### Films with (100) faces that contain tungsten and their density of states near the Fermi level and work function

Below are the density of states near the Fermi level and work function of 7 films with (100) faces that contain tungsten. All values come from LDA calculations run in the unnamed plane-wave code.

| crystal | crystal structure | film | DOS within 0.2 eV of the Fermi level (states/eV per atom) | work function (eV) |
|---|---|---|---|---|
| Ta5W7Mo2(100) | – | 11 Å, Mo at the surface | 1.23 | 4.4 |
| TaW(100) | Cmmm | 9.6 Å | 1.18 | 4.3 |
| Ta5Nb2W7(100) | – | 11 Å, Nb at the surface | 1.11 | 4.2 |
| Ti2Ta5W7(100) | – | 11 Å, Ti at the surface | 1.09 | 4.0 |
| TiW(100) | Cmmm | 4.7 Å | 1.07 | 3.9 |
| WMoSi4(100) | Cmmm | 4.5 Å | 0.75 | 4.5 |
| Ti5WC6(100) | C2/m | 19.2 Å | 0.26 | 4.4 |

Here, work function seems unrelated to density of states near the Fermi level. Averaged over the 3 crystals that contain titanium, the work function is 4.1 eV, compared with 4.3 eV for all others. At 4.5 eV, the work function of WMoSi4(100) is the largest in the set, while TiW(100) comes lowest with 3.9 eV.